**Computed volume per atom, band gap and density for crystals of space group I-4**

The volume per atom, band gap and density reported here for 9 crystals of space group I-4 are calculated values. I obtained them with PBE, as implemented in CP2K 2026.2, and list them in the table.

```
crystal    volume per atom (Å³)  band gap (eV)  density (g/cm³)
ZnGa2S4                  21.605          2.177              3.7
Li2AlInS4                21.796          2.787              2.7
HfSi4C5                  11.449          1.881              5.1
YNbSi2O8                 10.269          2.589              4.9
ZrSi4C5                  11.543          1.877              3.8
Zn4SnO5                  13.783          1.047              5.5
ZrHf2TiO8                11.101          3.329              7.8
TiSiO4                   20.978          3.911              1.8
ZrSiGe2N4                14.641          0.000              4.5
```

I observe a general tendency for the density to be lower in crystals whose volume per atom is larger, with some exceptions. The trend breaks down for Zn4SnO5 relative to YNbSi2O8. Its volume per atom is larger, at 13.783 Å³ against 10.269 Å³, but its density is higher, at 5.5 g/cm³ against 4.9 g/cm³. That Zn4SnO5 is denser than YNbSi2O8 even though its volume per atom is larger is explained by the masses of its atoms, which average 46.0 u compared with 30.5 u for YNbSi2O8. Averaged over the 3 crystals that contain zirconium, the volume per atom is 12.428 Å³. For the other crystals the mean is 16.647 Å³. Of the crystals in the table, Li2AlInS4 has the largest volume per atom, 21.796 Å³, and YNbSi2O8 has the smallest, 10.269 Å³.